**Table of lattice parameter a and degree of spin polarisation near the Fermi level for crystals of space group P-4m2 that contain palladium**

Calculated values of lattice parameter a and degree of spin polarisation near the Fermi level are given below for 7 crystals of space group P-4m2 that contain palladium. All calculations were performed with PBEsol in GPAW.

| crystal | a (Å) | degree of spin polarisation (%) |
|---|---|---|
| FeCo2Ni4Pd | 3.5572 | 70.02 |
| AlFeNi3Pd3 | 3.6860 | 41.20 |
| Fe2Co3Pd3 | 3.6959 | 61.80 |
| Ti2MnAl2FePd2 | 4.2285 | 26.36 |
| AlFeCo3Pd3 | 3.7370 | 56.89 |
| AlFeCu3Pd3 | 3.7012 | 60.37 |
| Mn2AgPdAs2 | 3.8490 | 37.90 |

At the top of the range in lattice parameter a stands Ti2MnAl2FePd2 with 4.2285 Å. At the bottom stands FeCo2Ni4Pd with 3.5572 Å. Where the degree of spin polarisation near the Fermi level is higher, the lattice parameter a is usually smaller. An exception is seen for AlFeCu3Pd3 and AlFeNi3Pd3: AlFeCu3Pd3 has the higher degree of spin polarisation near the Fermi level of the two (60.37 % against 41.20 %), yet its lattice parameter a is larger (3.7012 Å against 3.6860 Å). Some of these crystals exist only on paper, and whether all of them can be made is not shown by calculations of this kind.